Each row gives one of 8 crystals that contain platinum. The columns hold the elastic constant C11 and maximum zone-centre phonon frequency without LO shift, as calculated with MACE-MPA-0 in MACE 0.3.16.

| crystal | structure | C11 (GPa) | max. phonon at Γ, no LO shift (cm⁻¹) |
|---|---|---|---|
| CaMgPt6O8 | Pm-3 | 259 | 524.6 |
| PtRh5B6 | R32 | 455 | 499.6 |
| CoNiPt2Si2 | R3m | 290 | 355.5 |
| HgPt2S3 | P-3m1 | 120 | 329.9 |
| CoNi9Pt2 | P4/mmm | 304 | 254.5 |
| LaGa2FePt | I-4m2 | 118 | 191.9 |
| TiPt3 | Cu3Au type | 370 | 182.1 |
| HfPt2Sn | Heusler | 169 | 142.8 |

Knowing the maximum zone-centre phonon frequency without LO shift of a crystal in this table says little about its elastic constant C11.